### Computed band gap, mean nearest-neighbour distance and ionisation energy of films that contain strontium

We calculated the band gap, mean nearest-neighbour distance and ionisation energy of 16 films that contain strontium. The method was PBEsol, and the program was Quantum ESPRESSO 7.5. The results are in the table.

| crystal | crystal structure | film | band gap (eV) | mean nearest-neighbour distance (Å) | ionisation energy (eV) |
|---|---|---|---|---|---|
| SrCuSb(11-20) | P6_3/mmc | 6.7 Å | 0.289 | 2.73 | 3.85 |
| SrCd2Sb2(10-11) | – | 7 Å, Sr at the surface | 0.652 | 2.93 | 4.18 |
| BaSrNF(11-20) | R3m | 7.7 Å | 0.719 | 2.43 | 2.17 |
| SrTe(110) | rock salt | 7.0 Å | 0.959 | 3.25 | 3.79 |
| BaSrTe2(110) | – | 10 Å, Sr at the surface | 1.565 | 3.27 | 4.36 |
| SrO(110) | rock salt | 9.1 Å | 1.662 | 2.44 | 3.10 |
| SrSb2O6(10-11) | P-31m | 7.0 Å | 2.271 | 2.02 | 6.66 |
| SrCa3O4(11-20) | R-3m | 3.4 Å | 2.272 | 2.16 | 3.67 |
| BaSrTiO4(100) | I4mm | 7.9 Å | 2.380 | 2.10 | 3.80 |
| SrTiO3(100) | I4/mcm | 11.0 Å | 2.544 | 1.99 | 6.31 |
| Sr2TiSnO6(100) | I4/m | 5.6 Å | 3.073 | 2.00 | 5.51 |
| Sr2CN2Cl2(100) | C2/m | 9.5 Å | 3.499 | 2.03 | 4.71 |
| SrHfO3(001) | Pnma | 11.5 Å | 3.824 | 2.10 | 5.84 |
| SrCdF4(11-20) | R-3m | 5.9 Å | 3.855 | 2.31 | 6.51 |
| SrBrF(100) | P4/nmm | 8.4 Å | 4.368 | 2.63 | 5.99 |
| SrF2(111) | fluorite | 6.6 Å | 6.415 | 2.46 | 7.72 |

Of all the crystals, SrF2(111) reached the highest ionisation energy: 7.72 eV. BaSrNF(11-20) had the lowest ionisation energy: 2.17 eV. We saw a tendency in the table. Where the band gap was larger, the ionisation energy was mostly higher too. An exception appeared with Sr2CN2Cl2(100). Its band gap of 3.499 eV exceeded the 2.271 eV of SrSb2O6(10-11). Its ionisation energy of 4.71 eV was nonetheless lower than that of SrSb2O6(10-11), which was 6.66 eV. By band gap, SrSb2O6(10-11) and SrCa3O4(11-20) were almost twins, with 2.271 eV and 2.272 eV. By ionisation energy they were not, with 6.66 eV and 3.67 eV. The mean ionisation energy was 3.44 eV for the 3 crystals that contain barium. It was 5.22 eV for all other crystals.